Distance to the site's neighbours and substitution energy across germanium-doped crystals

This page lists the distance to the site's neighbours and substitution energy of 13 germanium-doped crystals. I calculated all values with PBE in Quantum ESPRESSO 7.5.

| crystal | crystal structure | defect | mean distance to neighbours (Å) | substitution energy (eV) |
|---|---|---|---|---|
| In | fcc | Ge-doped, cell of 27 atoms | 3.308 | 0.44 |
| RuSi | P2_13 | Ge-doped, cell of 32 atoms | 2.756 | 0.84 |
| In4AsP3 | Pm | Ge-doped, cell of 32 atoms | 2.624 | 1.38 |
| AlBAs2 | R3m | Ge-doped, cell of 28 atoms | 2.572 | -0.42 |
| ScAlCl6 | R-3 | Ge-doped, cell of 32 atoms | 2.480 | 3.28 |
| Al4P3N | P-43m | Ge-doped, cell of 32 atoms | 2.441 | 2.16 |
| GaIn2P3 | P3m1 | Ge-doped, cell of 24 atoms | 2.430 | 0.94 |
| Al2PN | R3m | Ge-doped, cell of 28 atoms | 2.370 | 2.31 |
| AlN | P6_3/mmc | Ge-doped, cell of 32 atoms | 2.073 | 4.98 |
| Al2GaInO6 | R3 | Ge-doped, cell of 40 atoms | 1.968 | 5.23 |
| TiO2 | P4_2/mnm | Ge-doped, cell of 24 atoms | 1.934 | 4.52 |
| SiO2 | P4_12_12 | Ge-doped, cell of 24 atoms | 1.751 | 3.73 |
| ZrHfSi2O8 | I-4m2 | Ge-doped, cell of 36 atoms | 1.746 | 3.78 |

- I see a general tendency for a larger distance to the site's neighbours to go with a lower substitution energy.
- Ge-doped AlN does not fit the trend. Compared with Ge-doped SiO2, its distance to the site's neighbours is larger (2.073 Å against 1.751 Å), while its substitution energy is higher (4.98 eV against 3.73 eV).
- Of all entries, Ge-doped Al2GaInO6 has the highest substitution energy, at 5.23 eV, and Ge-doped AlBAs2 has the lowest, at -0.42 eV.
- Of the entries, 4 contain oxygen. Their mean substitution energy is 4.31 eV, while the other crystals come to 1.77 eV.

All defects here are neutral. Their energies refer to exchanging atoms with the pure elements.